Data set on chromium-doped crystals, with maximum atomic spin moment and maximum atomic orbital moment

For 8 chromium-doped crystals, maximum atomic spin moment and maximum atomic orbital moment were calculated with PBEsol+SOC in VASP and are given in the table. The crystal structures had been relaxed with r2SCAN beforehand.

```
crystal    crystal structure                      defect  max. spin moment of an atom (μB)  max. orbital moment of an atom (μB)
MgO                rock salt  Cr-doped, cell of 54 atoms                              3.55                                0.041
ZnS              zinc blende  Cr-doped, cell of 32 atoms                              3.45                                0.114
Cu2ZnSnS4                I-4  Cr-doped, cell of 32 atoms                              3.42                                0.036
Cu                       fcc  Cr-doped, cell of 27 atoms                              3.16                                0.015
Bi2SeO2               I4/mmm  Cr-doped, cell of 25 atoms                              2.89                                0.010
Si                   diamond  Cr-doped, cell of 54 atoms                              2.32                                0.016
MoB2                  P6/mmm  Cr-doped, cell of 24 atoms                              1.63                                0.003
Ta2O5                   Cmmm  Cr-doped, cell of 28 atoms                              1.02                                0.022
```

In most pairs of crystals, the one with the larger maximum atomic spin moment also had the larger maximum atomic orbital moment. Against this tendency, Cr-doped Bi2SeO2 had a larger maximum atomic spin moment than Cr-doped Ta2O5 (2.89 μB and 1.02 μB) but a smaller maximum atomic orbital moment (0.010 μB and 0.022 μB). A similar maximum atomic spin moment (3.45 μB for Cr-doped ZnS, 3.42 μB for Cr-doped Cu2ZnSnS4) did not mean a similar maximum atomic orbital moment, which came out as 0.114 μB and 0.036 μB.